# Calculated shear modulus, density, volume per atom and formation energy across crystals that contain lead

Using MACE-MPA-0 in MACE, we calculated the shear modulus, density, volume per atom and formation energy of 16 crystals that contain lead, and the results are listed below.

```
crystal       structure  shear modulus (GPa)  density (g/cm³)  volume per atom (Å³)  formation energy (eV/atom)
Mn6GePbC2        P4/mmm                   65            8.491                12.389                       -0.04
NbSnPb2O6        P4/mmm                   56            8.548                14.027                       -1.80
BaSrTiPbO6        F-43m                   67            6.711                14.252                       -2.52
Ba2RuPbO6          C2/m                   47            7.376                15.284                       -1.77
Li4MgRh2Pb          R3m                   20            6.006                16.073                       -0.28
Ga2HgPb2O6         R-3m                   11            7.271                17.655                       -1.20
Si4Ge4PbC          Imm2                   27            4.926                20.971                        0.27
In3Ru2Pb           Pmma                   38            9.332                22.354                        0.05
Pb5Se3S2           C2/m                   22            7.645                29.040                       -0.56
Ge7SnPb4             Cm                   13            6.680                30.159                        0.19
Cd2Pb2Te2SeS         P1                   11            6.857                30.435                       -0.44
Ge3Sn4Pb             Pm                   12            5.962                31.333                        0.10
BaMnPbSb           Imm2                   15            6.699                32.300                       -0.28
Cd2Pb2Te2SeS         Pm                    8            6.345                32.891                       -0.41
GeSn2Pb3             Cm                    8            7.024                36.707                        0.18
SnPb7              Pmm2                    3            7.816                41.670                        0.27
```

At the top end of the shear modulus range sits BaSrTiPbO6 with 67 GPa, and at the bottom end sits SnPb7 with 3 GPa. On the whole, shear modulus and volume per atom pull in opposite directions here: where the shear modulus is higher, the volume per atom is usually smaller. Counterexample: BaMnPbSb, shear modulus 15 GPa, volume per atom 32.300 Å³, against Ga2HgPb2O6, shear modulus 11 GPa, volume per atom 17.655 Å³. The shear modulus is higher for BaMnPbSb, the volume per atom larger. Another pair that does not follow the trend is In3Ru2Pb and Li4MgRh2Pb. The higher shear modulus belongs to In3Ru2Pb, 38 GPa against 20 GPa, but In3Ru2Pb has the larger volume per atom, 22.354 Å³ against 16.073 Å³. The 4 crystals that contain oxygen have a mean shear modulus of 45 GPa. The rest average 20 GPa.